Mean nearest-neighbour distance and surface energy across a set of films with (110) faces that contain antimony

Below, 8 films with (110) faces that contain antimony are compared by their mean nearest-neighbour distance and surface energy, each calculated with PET-OMat-S as implemented in UPET 0.3.1.

```
crystal       crystal structure    film  mean nearest-neighbour distance (Å)  surface energy (J/m²)
InSb(110)           zinc blende  11.5 Å                               2.8635                  0.349
Li3Sb(110)                Fm-3m   9.3 Å                               2.7141                  0.531
VFeSb(110)         half-Heusler   4.0 Å                               2.3308                  1.529
Mg2SbN3(110)             Cmc2_1  15.4 Å                               2.0152                  1.496
MgCuSb(110)        half-Heusler   4.4 Å                               2.5710                  0.702
MnNiSb(110)        half-Heusler   6.2 Å                               2.5021                  1.203
TaFeSb(110)        half-Heusler  10.4 Å                               2.5002                  1.849
GeSnSb2(110)              I-42d   5.7 Å                               2.7495                  0.088
```

At one end of the range sits TaFeSb(110), with a surface energy of 1.849 J/m². At the other end is GeSnSb2(110), with 0.088 J/m². Looking down the table, the crystals with a larger mean nearest-neighbour distance mostly show a lower surface energy. Not every crystal follows this pattern. Compare TaFeSb(110) and Mg2SbN3(110), whose mean nearest-neighbour distance values are 2.5002 Å and 2.0152 Å, respectively. Although the mean nearest-neighbour distance of TaFeSb(110) is larger, its surface energy (1.849 J/m²) is higher than that of Mg2SbN3(110) (1.496 J/m²).